Computed elastic constant C11, volume per atom, density and estimated Vickers hardness of crystals that contain arsenic

I calculated elastic constant C11, volume per atom, density and estimated Vickers hardness for 14 crystals that contain arsenic with PET-OMat-S, using UPET. The results are collected in the table below.

| crystal | structure | C11 (GPa) | volume per atom (Å³) | density (g/cm³) | estimated Vickers hardness (GPa) |
|---|---|---|---|---|---|
| GaIn4Sb3As2 | R3m | 70 | 32.675 | 5.3 | 3.0 |
| Ga2In2SbAs3 | R3m | 80 | 28.329 | 5.2 | 3.6 |
| In5As4N | I-4m2 | 99 | 26.354 | 5.6 | 4.1 |
| In3As2N | I-4m2 | 113 | 24.360 | 5.8 | 4.3 |
| GaInAs2 | P-4m2 | 96 | 26.691 | 5.2 | 4.4 |
| AlInAs2 | P3m1 | 98 | 26.453 | 4.6 | 4.6 |
| Al2SbAs | R3m | 104 | 26.813 | 3.9 | 4.9 |
| Al3AsPN | P3m1 | 127 | 17.956 | 3.1 | 5.7 |
| AlGa4As5 | R3m | 119 | 23.765 | 4.8 | 5.9 |
| Al2AsP | R3m | 138 | 22.163 | 3.0 | 6.4 |
| Al3AsP2 | I-4m2 | 145 | 21.720 | 2.8 | 6.6 |
| Ga5AsP4 | R3m | 142 | 21.428 | 4.2 | 7.1 |
| Al3As2N | I-4m2 | 180 | 18.169 | 3.7 | 8.3 |
| GaB5As3P3 | P3m1 | 246 | 14.065 | 4.3 | 13.2 |

The highest estimated Vickers hardness in the table belongs to GaB5As3P3 (13.2 GPa), the lowest to GaIn4Sb3As2 (3.0 GPa). In most cases I see a higher estimated Vickers hardness go along with a higher elastic constant C11. In5As4N and GaInAs2 are an exception. In5As4N has the higher elastic constant C11 (99 GPa against 96 GPa). Yet its estimated Vickers hardness is lower, at 4.1 GPa against 4.4 GPa. I also find the tendency broken by In3As2N and AlInAs2. The elastic constant C11 of In3As2N is higher, 113 GPa compared with 98 GPa, but its estimated Vickers hardness of 4.3 GPa is lower than the 4.6 GPa of AlInAs2. The 6 crystals that contain indium have a mean estimated Vickers hardness of 4.0 GPa. The others have a mean of 7.3 GPa. The results do not establish that all of these crystals can be made. Some of them are only known on paper.